Calculated maximum atomic spin moment, formation energy and volume per atom of crystals that contain iridium

For 8 crystals that contain iridium, the table gives the maximum atomic spin moment, formation energy and volume per atom as calculated with PBE+U in VASP. The column of mean atomic mass is derived from the formula and is not a result of the calculations.

```
crystal             max. spin moment of an atom (μB)  formation energy (eV/atom)  volume per atom (Å³)  mean atomic mass (u)
Ca3NiIrO6 (R-3c)                                 1.8                       −2.35                 12.35                  42.5
Ca2NiIrO6 (P2_1/c)                               1.8                       −2.13                 11.71                  42.7
Sr2NiIrO6 (I4/m)                                 1.8                       −2.10                 12.60                  52.2
Cr4Ir2O9F2 (C2/m)                                2.9                       −1.39                 12.22                  45.6
Li5Fe2Ir2O10 (C2)                                4.2                       −1.75                 10.01                  36.4
EuIr4C4 (P4_2/nmc)                               6.7                        0.73                 15.14                 107.7
EuIr2Pb2 (P4/nmm)                                6.7                       −0.04                 24.36                 190.2
EuIr3Pb6 (Cmcm)                                  6.8                        0.02                 26.09                 197.2
```

The formation energy and the maximum atomic spin moment tend to rise together. Compare Cr4Ir2O9F2 with Li5Fe2Ir2O10: the formation energy is −1.39 eV/atom and −1.75 eV/atom, so Cr4Ir2O9F2 has the higher formation energy. The maximum atomic spin moment of Cr4Ir2O9F2 (2.9 μB) is nevertheless smaller than that of Li5Fe2Ir2O10 (4.2 μB). Mean maximum atomic spin moment: 2.5 μB for the 5 crystals that contain oxygen, 6.7 μB for the rest.